## Lattice parameter a and density of crystals with the rock-salt structure that contain fluorine

Each of the 6 crystals with the rock-salt structure that contain fluorine in this table has its lattice parameter a and density given, calculated with MACE-MPA-0 in MACE.

\begin{tabular}{lrr}
\hline
crystal & a (Å) & density (g/cm³) \\
\hline
KF & 5.4234 & 2.4 \\
LiF & 4.1001 & 2.5 \\
NaF & 4.7410 & 2.6 \\
RbF & 5.7195 & 3.7 \\
CsF & 6.0937 & 4.5 \\
TlF & 5.6771 & 8.1 \\
\hline
\end{tabular}

Crystals with a higher density mostly have a larger lattice parameter a too. LiF and KF go against this. LiF has the higher density, 2.5 g/cm³ to 2.4 g/cm³, while its lattice parameter a of 4.1001 Å is smaller than the 5.4234 Å of KF. The lattice parameter a ranges from 4.1001 Å for LiF up to 6.0937 Å for CsF.